The entries in the table are the mean nearest-neighbour distance and in-plane Young's modulus of 8 sheets that contain sulfur, computed with PBE in GPAW 26.7.0.

```
crystal,mean nearest-neighbour distance (Å),in-plane Young's modulus (N/m)
NbSeS,2.52,85.2
SnBiSbS4,2.79,86.8
Ta2CS2,2.34,214.6
Al2SeS,2.40,73.2
TiSeS,2.47,62.6
GeS2,2.26,18.2
WMoS4,2.41,130.8
GeSb2S4,2.66,82.9
```

Knowing the mean nearest-neighbour distance of a crystal in this table tells us little about its in-plane Young's modulus. The mean nearest-neighbour distance ranges from 2.26 Å for GeS2 to 2.79 Å for SnBiSbS4.